# Outward shift of the neighbours and maximum shift of a host atom of point defects in crystals that contain zirconium, as calculated

The table below lists 9 point defects in crystals that contain zirconium with their outward shift of the neighbours and maximum shift of a host atom. All of these values come from PBEsol calculations run in VASP.

```
crystal    crystal structure                                                                      defect  mean outward shift of neighbours (Å)  max. shift of a host atom (Å)
ZrHfMo4                F-43m                                                Zr vacancy, cell of 23 atoms                                -0.013                            0.0
ZrHfO4                 P-4m2  Hf-on-Zr antisite, +1% biaxial strain in the (001) plane, cell of 24 atoms                                -0.020                            0.0
Zr3TaC4                 R-3m                                         Zr-on-Ta antisite, cell of 32 atoms                                 0.049                            0.0
ZrTiN2                  R-3m                                                Ti vacancy, cell of 31 atoms                                 0.091                            0.1
ZrHf2TiO8                 P2                           Ti-on-Hf antisite (site 2 of 2), cell of 36 atoms                                -0.077                            0.1
ZrSeO                 P4/nmm                                                Zr vacancy, cell of 23 atoms                                 0.203                            0.2
ZrTe                 WC type                                         Te-on-Zr antisite, cell of 36 atoms                                 0.128                            0.4
ZrTi3O8                   Cm                                   O vacancy (site 5 of 8), cell of 35 atoms                                 0.229                            0.4
ZrWBi2O8                  C2                            W-on-Bi antisite (site 2 of 2), cell of 24 atoms                                -0.255                            0.5
```

Of all the crystals here, the O vacancy in ZrTi3O8 has the largest outward shift of the neighbours, at 0.229 Å, and the W-on-Bi antisite in ZrWBi2O8 has the smallest, at -0.255 Å. If you look for a relation between the outward shift of the neighbours and the maximum shift of a host atom here, you won't find a clear one.